## Calculated maximum shift of a host atom and defect formation energy for sulfur vacancies

The maximum shift of a host atom and defect formation energy given below for 10 sulfur vacancies come from calculations with PBE+D3(BJ) in VASP 6.6.1.

```
crystal    crystal structure                                      defect  max. shift of a host atom (Å)  defect formation energy (eV)
ReMoSn2S8               P3m1   S vacancy (site 2 of 8), cell of 35 atoms                           0.16                         1.191
GaIn3Se3S               P3m1                 S vacancy, cell of 31 atoms                           0.23                         2.793
Ga4TeSeS2               P3m1   S vacancy (site 1 of 2), cell of 31 atoms                           0.13                         3.343
TaMoSe2S2               P3m1  S vacancy (next to 3 Ta), cell of 23 atoms                           0.11                         3.380
WMo3Se4S4               P3m1   S vacancy (site 3 of 4), cell of 35 atoms                           0.09                         3.409
W2Mo2SeS7                 Cm   S vacancy (site 4 of 7), cell of 23 atoms                           0.06                         3.529
W4SeS7                    Cm   S vacancy (site 3 of 7), cell of 23 atoms                           0.05                         3.531
WMoTeS3                 P3m1   S vacancy (site 1 of 3), cell of 23 atoms                           0.04                         3.592
NbWSeS3                 P3m1   S vacancy (site 2 of 3), cell of 23 atoms                           0.05                         3.790
W2TeS3                  P3m1   S vacancy (site 3 of 3), cell of 23 atoms                           0.04                         3.799
```

There is a general tendency for the defect formation energy to be lower where the maximum shift of a host atom is larger. The S vacancy in GaIn3Se3S and the S vacancy in ReMoSn2S8 go against this tendency: with a maximum shift of a host atom of 0.23 Å, the S vacancy in GaIn3Se3S exceeds the S vacancy in ReMoSn2S8 (0.16 Å) in this respect, yet its defect formation energy, 2.793 eV, is higher than that of the S vacancy in ReMoSn2S8, 1.191 eV. The mean maximum shift of a host atom is 0.06 Å among the 6 crystals that contain tungsten and 0.16 Å among those that do not.

The defect energies refer to neutral defects, with atoms exchanged with the pure elements.